## Table of Fermi velocity, density of states near the Fermi level and maximum atomic spin moment for crystals of space group P4/mmm

This table gives Fermi velocity, density of states near the Fermi level and maximum atomic spin moment for 7 crystals of space group P4/mmm. Calculations done in VASP 6.6.1 at the r2SCAN+rVV10 level. Structures were relaxed beforehand with a different method, LDA.

\begin{tabular}{lrrr}
\hline
crystal & mean Fermi velocity (×10⁵ m/s) & DOS within 0.2 eV of the Fermi level (states/eV per atom) & max. spin moment of an atom (μB) \\
\hline
Ta2MnFe & 3.959 & 0.57 & 1.35 \\
HfTa2Fe & 4.266 & 0.75 & 1.44 \\
ZrTa2Fe & 3.713 & 0.83 & 1.44 \\
ScTa2Fe & 3.726 & 0.73 & 1.47 \\
MnAl2Ni & 4.832 & 0.42 & 2.44 \\
MnZn2Ni & 4.647 & 0.54 & 3.18 \\
MnNiAg2 & 4.525 & 0.45 & 4.03 \\
\hline
\end{tabular}

Density of states near the Fermi level and Fermi velocity tend to move in opposite directions here. There are exceptions. HfTa2Fe and Ta2MnFe go against this. Density of states near the Fermi level: 0.75 states/eV per atom for HfTa2Fe, 0.57 states/eV per atom for Ta2MnFe. Fermi velocity: 4.266 ×10⁵ m/s for HfTa2Fe, 3.959 ×10⁵ m/s for Ta2MnFe. So HfTa2Fe has the higher density of states near the Fermi level but the higher Fermi velocity. 4 crystals contain tantalum. Their mean Fermi velocity is 3.916 ×10⁵ m/s. The others average 4.668 ×10⁵ m/s. MnAl2Ni has the highest Fermi velocity in the table, 4.832 ×10⁵ m/s. ZrTa2Fe has the lowest, 3.713 ×10⁵ m/s.